# Table of crystals that contain sulfur with heat capacity at 300 K, bulk modulus and band gap

The numbers below are calculated, not measured: heat capacity at 300 K, bulk modulus and band gap for 10 crystals that contain sulfur, obtained with PBEsol in VASP.

```
crystal  structure  isobaric heat capacity at 300 K (J/(K·mol of atoms))  bulk modulus (GPa)  band gap (eV)
LuBS3         R-3c                                                  20.5                  73           2.07
Sc4SN3       Pm-3m                                                  20.9                 175           0.00
TiS      NiAs type                                                  22.2                 154           0.00
La2SO2       P-3m1                                                  22.3                 108           2.97
PtSnS4        P2/m                                                  23.0                  93           0.00
HfGeS       P4/nmm                                                  23.4                 140           0.00
CdHg3S4         Cm                                                  23.4                  60           0.00
Cd4SeS3      P-43m                                                  23.4                  59           0.84
Cd2TeS         R3m                                                  23.9                  49           0.00
CsBiS2        R-3m                                                  24.7                  41           1.22
```

The heat capacity at 300 K ranges from 20.5 J/(K·mol of atoms) for LuBS3 up to 24.7 J/(K·mol of atoms) for CsBiS2. On the whole, heat capacity at 300 K and bulk modulus move in opposite directions here. Where the heat capacity at 300 K is higher, the bulk modulus is usually lower.

HfGeS and LuBS3 go against the trend. The heat capacity at 300 K is higher for HfGeS (23.4 J/(K·mol of atoms) versus 20.5 J/(K·mol of atoms)), but the bulk modulus of HfGeS (140 GPa) is higher than that of LuBS3 (73 GPa). The 3 crystals that contain cadmium have a mean heat capacity at 300 K of 23.6 J/(K·mol of atoms), and the rest have a mean of 22.4 J/(K·mol of atoms).